Computed isotopically pure lattice thermal conductivity at 300 K, Debye temperature and mean nearest-neighbour distance for a set of crystals that contain aluminium

I calculated the isotopically pure lattice thermal conductivity at 300 K, Debye temperature and mean nearest-neighbour distance of 8 crystals that contain aluminium with PBEsol, using VASP 6.6.1, and the values are collected below. I list the mean atomic mass for reference. It comes from the formula, not from the calculations.

```
crystal   structure  mean atomic mass (u)  lattice thermal conductivity at 300 K, single isotopes (W/(m K))  elastic Debye temperature (K)  mean nearest-neighbour distance (Å)
GaAl3N4       P-4m2                  25.8                                                               120                         805.34                               1.9012
Al3BP4        P-43m                  27.0                                                                65                         608.89                               2.1612
Al3P2N       Cmc2_1                  26.2                                                                46                         603.82                               2.0666
Al3As2P       I-4m2                  43.6                                                                44                         419.85                               2.4200
Al5As4P        Imm2                  46.6                                                                40                         403.45                               2.4244
Al3SbAsP       P3m1                  51.4                                                                26                         367.53                               2.4499
AlInAs2         R3m                  72.9                                                                20                         292.69                               2.5002
AlIn2N3       P-3m1                  49.8                                                                 8                         588.49                               2.2005
```

At the top of the range in isotopically pure lattice thermal conductivity at 300 K is GaAl3N4 with 120 W/(m K), at the bottom AlIn2N3 with 8 W/(m K). Broadly, the isotopically pure lattice thermal conductivity at 300 K falls as the mean atomic mass rises across the table, though not in every case. An exception to this tendency: Al3BP4 has a mean atomic mass of 27.0 u, above the 26.2 u of Al3P2N, but its isotopically pure lattice thermal conductivity at 300 K (65 W/(m K)) is higher than that of Al3P2N (46 W/(m K)). With a mean atomic mass of 25.8 u for GaAl3N4 and 26.2 u for Al3P2N, the two are close, yet the isotopically pure lattice thermal conductivity at 300 K differs clearly: 120 W/(m K) against 46 W/(m K).